Listed: volume per atom and density of 9 crystals that contain oxygen, computed with PBE in VASP 6.6.1. The mean atomic mass is given by the chemical formula alone and was not calculated.

| crystal | structure | volume per atom (Å³) | density (g/cm³) | mean atomic mass (u) |
|---|---|---|---|---|
| Li2NbPO6 | R3 | 9.85 | 3.941 | 23 |
| Ca2MgTeO6 | Fm-3m | 12.22 | 4.457 | 33 |
| ZrHO | half-Heusler | 10.65 | 5.626 | 36 |
| Zn2GeO3 | P6_3mc | 13.83 | 5.031 | 42 |
| Re2MoO9 | I4/mmm | 13.73 | 6.172 | 51 |
| PbCO3 | R3m | 13.95 | 6.364 | 53 |
| CsTe2O6 | R-3m | 16.36 | 5.460 | 54 |
| Nb2NO | R-3m | 11.38 | 7.873 | 54 |
| BaSn3Pb2O9 | P4/mmm | 14.26 | 8.163 | 70 |

Of all entries, CsTe2O6 has the largest volume per atom (16.36 Å³) and Li2NbPO6 the smallest (9.85 Å³). Where the mean atomic mass is higher, the volume per atom is usually larger as well. Compare Nb2NO (mean atomic mass 54 u, volume per atom 11.38 Å³) with Zn2GeO3 (mean atomic mass 42 u, volume per atom 13.83 Å³). Nb2NO has the higher mean atomic mass, yet the smaller volume per atom.